# Results for lead vacancies in crystals that contain lead: maximum shift of a host atom, defect formation energy and outward shift of the neighbours

Calculated maximum shift of a host atom, defect formation energy and outward shift of the neighbours for 9 lead vacancies in crystals that contain lead are tabulated here. Method: PBEsol, program: VASP.

| crystal | crystal structure | defect | max. shift of a host atom (Å) | defect formation energy (eV) | mean outward shift of neighbours (Å) |
|---|---|---|---|---|---|
| SiGe2Pb3 | P3m1 | Pb vacancy (next to 4 Ge), cell of 23 atoms | 3.1 | 0.60 | -0.89 |
| Mg5Pb | R32 | Pb vacancy, cell of 23 atoms | 0.1 | 0.79 | -0.07 |
| Au2Pb | I4_1/amd | Pb vacancy, −0.8% biaxial strain in the (001) plane, cell of 23 atoms | 0.4 | 0.95 | -0.07 |
| Sn2PbTe2Se | P3m1 | Pb vacancy, cell of 23 atoms | 0.2 | 1.20 | 0.06 |
| PbS | rock salt | Pb vacancy, cell of 31 atoms | 0.1 | 1.25 | 0.05 |
| Ni3Pb2S2 | R-3m | Pb vacancy (6-fold site), cell of 27 atoms | 0.1 | 1.69 | 0.08 |
| Zr3Hf2Pb | P-6m2 | Pb vacancy, cell of 23 atoms | 0.5 | 1.70 | -0.01 |
| Y5Pb3 | P6_3/mcm | Pb vacancy, cell of 31 atoms | 0.1 | 3.30 | -0.01 |
| Li2GePbS4 | I-42m | Pb vacancy, cell of 31 atoms | 0.2 | 3.54 | 0.09 |

- Of all entries, the Pb vacancy in Li2GePbS4 has the highest defect formation energy at 3.54 eV, while the Pb vacancy in SiGe2Pb3 has the lowest at 0.60 eV.
- The outward shift of the neighbours and the defect formation energy tend to rise together, with some exceptions.
- The comparison between the Pb vacancy in Sn2PbTe2Se and the Pb vacancy in Zr3Hf2Pb breaks the pattern. The outward shift of the neighbours is 0.06 Å for the Pb vacancy in Sn2PbTe2Se and -0.01 Å for the Pb vacancy in Zr3Hf2Pb, but the defect formation energy of the Pb vacancy in Sn2PbTe2Se, 1.20 eV, is lower than the 1.70 eV found for the Pb vacancy in Zr3Hf2Pb.

Neutral defects only, with the pure elements as the source and sink of atoms.